Crystals of four elements compared by formation energy and mean nearest-neighbour distance

For 8 crystals of four elements, we calculated formation energy and mean nearest-neighbour distance with PBEsol, using VASP 6.6.1. The results are given in the following table. The mean atomic mass requires no calculation of the crystal. It is obtained from the formula alone.

```
crystal             formation energy (eV/atom)  mean atomic mass (u)  mean nearest-neighbour distance (Å)
HfTi2Pb3O9 (Pm)                          -2.49                  69.3                                 2.03
Li4As3PSe8 (Cm)                          -0.54                  57.2                                 2.45
Ba2TiPbO6 (Amm2)                         -2.48                  62.6                                 2.13
In2CdSiO6 (P-6m2)                        -1.59                  46.6                                 1.94
Ca2CeWS6 (P4/mmm)                        -1.05                  59.6                                 2.58
LaYScTl9 (P3m1)                          -0.29                 176.0                                 3.22
Al2Ni3Cu2Rh (Fmm2)                       -0.27                  57.5                                 2.51
Co2Ni2SiGe (P-6m2)                       -0.38                  56.0                                 2.31
```

The largest mean nearest-neighbour distance in the table belongs to LaYScTl9, at 3.22 Å, and the smallest to In2CdSiO6, at 1.94 Å. When the crystals are compared pairwise, the one with the larger mean nearest-neighbour distance mostly has the higher formation energy too. Against this trend, Ca2CeWS6 has a larger mean nearest-neighbour distance than Co2Ni2SiGe (2.58 Å versus 2.31 Å), and still the formation energy of Ca2CeWS6 is lower: -1.05 eV/atom against -0.38 eV/atom.